## Crystals of space group Im-3 that contain lead and their calculated lattice parameter a and formation energy

Below are calculated values of the lattice parameter a and formation energy for 10 crystals of space group Im-3 that contain lead, obtained with PBE+U in VASP 6.6.1. Some of these crystals exist only on paper, and calculations like these do not show which of them can be made.

| crystal | a (Å) | formation energy (eV/atom) |
|---|---|---|
| Eu12Co6Pb | 10.513 | 0.08 |
| Mn4Cr3PbO12 | 7.554 | −1.90 |
| EuOs4Pb12 | 9.951 | 0.46 |
| Gd12Co6Pb | 9.837 | −0.20 |
| Gd12Ni6Pb | 9.883 | −0.31 |
| Eu12Rh6Pb | 10.522 | −0.28 |
| Ti4Ni3PbO12 | 7.537 | −2.55 |
| Mn3Cr4PbO12 | 7.517 | −2.10 |
| Mn3Ni4PbO12 | 7.422 | −1.36 |
| Ni3Sn4PbO12 | 7.832 | −1.70 |

At one end of the range sits EuOs4Pb12, whose formation energy is 0.46 eV/atom, and at the other end sits Ti4Ni3PbO12, with −2.55 eV/atom. The lattice parameter a tends to follow the formation energy, being larger for most crystals whose formation energy is higher.

EuOs4Pb12 and Eu12Rh6Pb run against this tendency. Although the formation energy of EuOs4Pb12 is higher, 0.46 eV/atom as against −0.28 eV/atom, its lattice parameter a (9.951 Å) is smaller than that of Eu12Rh6Pb (10.522 Å). The same holds for Mn3Ni4PbO12 relative to Mn4Cr3PbO12, where the formation energy is higher for Mn3Ni4PbO12 (−1.36 eV/atom versus −1.90 eV/atom) while the lattice parameter a is smaller for Mn3Ni4PbO12, at 7.422 Å against 7.554 Å. For the 5 crystals that contain oxygen, the mean formation energy comes to −1.92 eV/atom, and for the rest it comes to −0.05 eV/atom.